**Calculated minimum direct gaps for crystals that contain gallium**

For 16 crystals that contain gallium, the minimum direct gaps given here come from WC calculations run in ABINIT 10.8.3. All crystal structures are those relaxed with r2SCAN before the present runs. The mean atomic mass needs no calculation of the crystal and is derived from the formula alone.

\begin{tabular}{lrrr}
\hline
crystal & structure & mean atomic mass (u) & minimum direct gap (eV) \\
\hline
Al2GaSb3 & I-4m2 & 81.49 & 0.628 \\
GaAgSeS & I2\_12\_12\_1 & 72.16 & 0.640 \\
LuGaO3 & C2/m & 58.54 & 3.140 \\
LuGaO3 & R3m & 58.54 & 1.355 \\
Al2GaAs3 & I-4m2 & 58.08 & 1.172 \\
AlGa2In3P6 & Pm & 58.06 & 1.009 \\
Al2GaB2As5 & Imm2 & 51.99 & 0.342 \\
GaP & R-3m & 50.35 & 1.097 \\
GaInO3 & R3m & 46.51 & 0.749 \\
Al5GaAs3P3 & P3m1 & 43.53 & 1.466 \\
Ga2BP3 & Imm2 & 40.53 & 1.110 \\
Al2GaP3 & I-4m2 & 36.10 & 1.724 \\
Be2GaCuS4 & I-42m & 34.94 & 2.353 \\
K2GaBO4 & F-43m & 27.84 & 3.477 \\
GaAl3N4 & P-43m & 25.84 & 3.357 \\
Li4AlGa3O8 & P1 & 24.49 & 3.627 \\
\hline
\end{tabular}

A higher mean atomic mass generally goes with a smaller minimum direct gap across these crystals. Compare LuGaO3 (C2/m) with Ga2BP3: the mean atomic mass is 58.54 u against 40.53 u, while the minimum direct gap is 3.140 eV against 1.110 eV, so the minimum direct gap of LuGaO3 (C2/m) is larger despite its higher mean atomic mass.

LuGaO3 (R3m) and GaInO3 likewise break the trend. The mean atomic mass of LuGaO3 (R3m) is higher, at 58.54 u compared with 46.51 u, whereas its minimum direct gap is larger: 1.355 eV against 0.749 eV for GaInO3. The series Al2GaP3 1.724 eV, Al2GaAs3 1.172 eV, Al2GaSb3 0.628 eV replaces one element by the next in its group, and the minimum direct gap decreases each time.